Calculations with PET-OMat-S in UPET 0.3.1 give the transverse speed of sound, formation energy and Poisson's ratio of 20 crystals of two elements, collected in the table. The mean atomic mass is not a calculated result but follows from the chemical formula.

| crystal | structure | transverse speed of sound (km/s) | formation energy (eV/atom) | mean atomic mass (u) | Poisson's ratio |
|---|---|---|---|---|---|
| Au4W | I4/m | 0.97 | 0.392 | 194 | 0.4478 |
| Mg2Co | CdI2 type | 2.01 | 0.243 | 36 | 0.3827 |
| Cr5W3 | Cmm2 | 3.16 | 0.115 | 101 | 0.2779 |
| ZrAg5 | F-43m | 2.06 | 0.069 | 105 | 0.3181 |
| Ge3Sn | Cm | 2.52 | 0.034 | 84 | 0.2261 |
| Co2Mo | cubic Laves | 3.56 | 0.025 | 71 | 0.2407 |
| NiIr | Pmmn | 2.80 | -0.007 | 125 | 0.2911 |
| Co5Ni4 | I4/mmm | 3.27 | -0.007 | 59 | 0.2729 |
| MgCd3 | P-6m2 | 1.04 | -0.030 | 90 | 0.4094 |
| GaFe | CsCl type | 2.56 | -0.039 | 63 | 0.3471 |
| Fe4Pt | I4/mmm | 2.34 | -0.061 | 84 | 0.3413 |
| NbMo | P4/nmm | 2.57 | -0.069 | 94 | 0.3670 |
| LuCo5 | P6/mmm | 2.38 | -0.130 | 78 | 0.3127 |
| Mg3Bi2 | P-3m1 | 1.48 | -0.176 | 98 | 0.3551 |
| GaAs | Pa-3 | 2.57 | -0.196 | 72 | 0.2350 |
| CrSi2 | P6_422 | 5.22 | -0.336 | 36 | 0.2179 |
| ZnTe | P6_422 | 2.09 | -0.340 | 96 | 0.2633 |
| PtAs2 | Pnnm | 2.45 | -0.486 | 115 | 0.3049 |
| Al2Ru | Fddd | 3.88 | -0.659 | 52 | 0.2644 |
| Mg2Pt | P6_222 | 2.13 | -0.676 | 81 | 0.3191 |

Among these crystals, the transverse speed of sound of CrSi2 is highest, at 5.22 km/s. That of Au4W is lowest, at 0.97 km/s. Crystals with a higher Poisson's ratio tend to have a lower transverse speed of sound. NbMo departs from this trend: its Poisson's ratio of 0.3670 exceeds the 0.2633 of ZnTe, yet its transverse speed of sound of 2.57 km/s is higher than the 2.09 km/s of ZnTe.